A survey of electron affinity, minimum direct gap and ionisation energy in films with (110) faces

What follows is a table of 15 films with (110) faces, each given with its electron affinity, minimum direct gap and ionisation energy. None of these figures was measured: they come from calculations with LDA, carried out in VASP. The geometries were not optimised in these calculations but taken from an earlier relaxation with PBEsol.

| crystal | crystal structure | film | electron affinity (eV) | minimum direct gap (eV) | ionisation energy (eV) |
|---|---|---|---|---|---|
| CsF(110) | rock salt | 10.5 Å | 1.1 | 4.466 | 5.5 |
| HfTiO4(110) | Pmc2_1 | 3.6 Å | 4.0 | 3.724 | 7.8 |
| Cs3I2Br(110) | P4/mmm | 12.5 Å | 1.8 | 3.485 | 5.3 |
| NaPN2(110) | I-42d | 10.5 Å | 2.6 | 3.187 | 5.5 |
| Rb4HCl3(110) | P4/mmm | 16.1 Å | 1.3 | 2.979 | 4.1 |
| SiS2(110) | I-42d | 11.7 Å | 4.5 | 2.385 | 6.9 |
| MgO(110) | rock salt | 6.0 Å | 3.1 | 1.964 | 5.0 |
| SrO(110) | rock salt | 3.6 Å | 1.6 | 1.935 | 3.5 |
| SnC(110) | zinc blende | 8.9 Å, H-capped | 2.9 | 1.853 | 4.7 |
| GeSn(110) | zinc blende | 4.3 Å, H-capped | 3.6 | 1.726 | 5.0 |
| SrSe(110) | rock salt | 11.0 Å | 2.7 | 1.516 | 4.2 |
| GeSe2(110) | I-42d | 8.1 Å | 4.8 | 1.443 | 6.2 |
| SiGe(110) | zinc blende | 13.7 Å, H-capped | 3.7 | 0.822 | 4.6 |
| InN(110) | zinc blende | 7.1 Å | 5.0 | 0.660 | 5.6 |
| PtSnS4(110) | Imma | 10.2 Å | 5.5 | 0.582 | 6.0 |

The spread in minimum direct gap is bounded by PtSnS4(110), at 0.582 eV, and CsF(110), at 4.466 eV. A larger electron affinity usually goes along with a smaller minimum direct gap, although the pattern is not strict. The tendency does not hold everywhere. For HfTiO4(110), the electron affinity is 4.0 eV, above the 1.6 eV of SrO(110), but the minimum direct gap of HfTiO4(110), 3.724 eV, is larger than that of SrO(110), 1.935 eV. One more counterexample is found in SiS2(110) and SrSe(110). Even though SiS2(110) has the larger electron affinity of the two (4.5 eV versus 2.7 eV), the minimum direct gap of SiS2(110) is larger, at 2.385 eV compared with 1.516 eV. Separating out the 3 crystals that contain germanium gives an average minimum direct gap of 1.330 eV for this group and 2.395 eV for all others.